Crystals of four elements: Poisson's ratio, bulk modulus and Young's modulus

The 12 crystals of four elements in this table are compared by Poisson's ratio, bulk modulus and Young's modulus. The calculations used PBEsol and were run in the unnamed plane-wave code.

```
crystal,Poisson's ratio,bulk modulus (GPa),Young's modulus (GPa)
Cd6Te3Se2S (P31m),0.3612,46,39
CdAu2SiTe4 (I-42m),0.3645,55,44
Li2Ga2Se3S (C2),0.3045,40,47
ZnAg2SnS4 (I-4),0.3717,66,51
AlIn3BiAs3 (Amm2),0.3167,51,56
NaIn3Ag2S6 (C2/m),0.3306,69,70
MgZr2As3Cl (P4/mmm),0.2792,86,114
LaMg2TaO6 (C2/m),0.3563,134,116
Sr2HfTiO6 (Amm2),0.2837,147,190
CrIn2TeO8 (Cmmm),0.3153,180,199
KLiTa2O6 (Fm-3m),0.2561,206,301
Ta2NbCN2 (Amm2),0.2620,310,442
```

ZnAg2SnS4 has the highest Poisson's ratio in the table (0.3717). The lowest Poisson's ratio is found for KLiTa2O6 (0.2561). Sorted by Young's modulus, the crystals fall roughly into the reverse order by Poisson's ratio. A higher Young's modulus usually comes with a lower Poisson's ratio. The tendency does not hold for LaMg2TaO6 and Li2Ga2Se3S. The Young's modulus of LaMg2TaO6, 116 GPa, is higher than that of Li2Ga2Se3S, 47 GPa, but its Poisson's ratio, 0.3563, is higher than the 0.3045 of Li2Ga2Se3S. Likewise, CrIn2TeO8 has a higher Young's modulus than MgZr2As3Cl (199 GPa versus 114 GPa), while the Poisson's ratio of CrIn2TeO8 is higher (0.3153 versus 0.2792). Similar Young's moduli do not imply similar Poisson's ratios. MgZr2As3Cl has a Young's modulus of 114 GPa and LaMg2TaO6 one of 116 GPa, yet their Poisson's ratios are 0.2792 and 0.3563. The 3 crystals that contain tellurium have a mean Poisson's ratio of 0.3470. For the others the mean is 0.3068.